Calculated work function and mean nearest-neighbour distance of films with (010) faces

The following table holds the work function and mean nearest-neighbour distance of 12 films with (010) faces. The values come from calculations in the unnamed plane-wave code with LDA.

\begin{tabular}{lrrrr}
\hline
crystal & crystal structure & film & work function (eV) & mean nearest-neighbour distance (Å) \\
\hline
NiAuSn8(010) & C222 & 22.8 Å & 4.269 & 2.671 \\
Ta10Bi2As3P5(010) & – & 8 Å, Bi at the surface & 4.632 & 2.544 \\
TiNbO4(010) & – & 10 Å, O at the surface & 4.434 & 1.914 \\
Ti3Nb3S2O10(010) & – & 10 Å, S at the surface & 5.270 & 1.979 \\
FeCoNi(010) & Imm2 & 7.0 Å & 5.063 & 2.394 \\
NiPdSi2(010) & P2\_1/m & 5.1 Å & 4.803 & 2.245 \\
Ir5Ru(010) & C2/m & 8.1 Å & 5.307 & 2.581 \\
CsK4(010) & C2/m & 11.0 Å & 2.436 & 4.376 \\
Ti3Nb3Se2O10(010) & – & 10 Å, Se at the surface & 4.766 & 2.006 \\
Ta2AsP(010) & – & 8 Å, As at the surface & 4.936 & 2.493 \\
Ta10Ge2As3P5(010) & – & 8 Å, Ge at the surface & 4.856 & 2.503 \\
Al2CoCu(010) & Cmmm & 5.6 Å & 4.681 & 2.362 \\
\hline
\end{tabular}

Of all entries, Ir5Ru(010) has the largest work function (5.307 eV) and CsK4(010) the smallest work function (2.436 eV). The table shows no clear relation between the mean nearest-neighbour distance and the work function.